Here are 10 crystals that contain gold with their volumes per atom. The values come from PET-OMAD-S calculations run in UPET 0.3.1. Mean atomic mass comes from the formula alone, not from the calculations. Not all of these crystals are necessarily makeable, and these calculations can't settle that. Some exist only on paper.

| crystal | structure | volume per atom (Å³) | mean atomic mass (u) |
|---|---|---|---|
| Li3AuS2 | Ibam | 16.621 | 47 |
| Li4Au2GePb | R3m | 16.240 | 88 |
| Zn4GaAuOs2 | R-3m | 13.995 | 114 |
| Y2Zn2AuPt | P4mm | 19.142 | 117 |
| AuBr | zinc blende | 28.288 | 138 |
| Au2Ge | cubic Laves | 18.868 | 156 |
| Ag2Au3Pt4Sn3 | P-3m1 | 17.347 | 162 |
| HfInAu | half-Heusler | 21.724 | 163 |
| ZnAuPt4 | P-6 | 15.086 | 174 |
| Au3Pt5 | I4/mmm | 15.669 | 196 |

Sorting by mean atomic mass tells little about volume per atom. The two look unrelated in this set. Of all the crystals here, Zn4GaAuOs2 has the smallest volume per atom, 13.995 Å³, and AuBr the largest, 28.288 Å³.